Table of mean nearest-neighbour distance and work function for films that contain germanium

The table lists 13 films that contain germanium together with their mean nearest-neighbour distance and work function. All values were calculated with PBEsol in the unnamed code.

\begin{tabular}{lrrrr}
\hline
crystal & crystal structure & film & mean nearest-neighbour distance (Å) & work function (eV) \\
\hline
Ge3Se5S(110) & – & 7 Å, S at the surface & 2.3843 & 4.89 \\
Cu2GeTe2S(010) & – & 13 Å, S at the surface & 2.3916 & 4.82 \\
CoIrSiGe(100) & P2\_1 & 18.4 Å & 2.3335 & 4.65 \\
NiPdSiGe(010) & P2\_1/m & 3.4 Å & 2.2534 & 4.64 \\
WGeSn(100) & C2/m & 17.3 Å & 2.7275 & 4.43 \\
TiPtGe(110) & half-Heusler & 6.3 Å & 2.5090 & 4.36 \\
ThNiCuGe2(100) & – & 8 Å, Ni at the surface & 2.4787 & 4.09 \\
CaMgSi2Ge2(11-20) & R3m & 3.8 Å & 2.5262 & 4.03 \\
ThGe2(100) & Cmmm & 6.0 Å & 2.7447 & 3.95 \\
BaAg2Ge2(100) & I4/mmm & 9.1 Å & 2.7198 & 3.74 \\
BaSrRh4Ge4(010) & C2/m & 6.3 Å & 2.5719 & 3.67 \\
Th2SiGe(010) & Pmc2\_1 & 11.7 Å & 2.8300 & 3.45 \\
BaAlGeF(101) & P4/nmm & 7.7 Å & 2.5139 & 2.28 \\
\hline
\end{tabular}

Next we compare the mean nearest-neighbour distance with the work function. Crystals with a larger mean nearest-neighbour distance mostly have a smaller work function. An exception to the trend: WGeSn(100) has a larger mean nearest-neighbour distance than BaAlGeF(101) (2.7275 Å against 2.5139 Å), but a larger work function (4.43 eV against 2.28 eV). Likewise, Ge3Se5S(110) does not follow the tendency when set beside NiPdSiGe(010). Its mean nearest-neighbour distance of 2.3843 Å is larger than the 2.2534 Å of NiPdSiGe(010). Its work function of 4.89 eV is nevertheless larger than the 4.64 eV of NiPdSiGe(010). The mean nearest-neighbour distance hardly separates CaMgSi2Ge2(11-20) from BaAlGeF(101): 2.5262 Å against 2.5139 Å. The work function separates them clearly: 4.03 eV against 2.28 eV.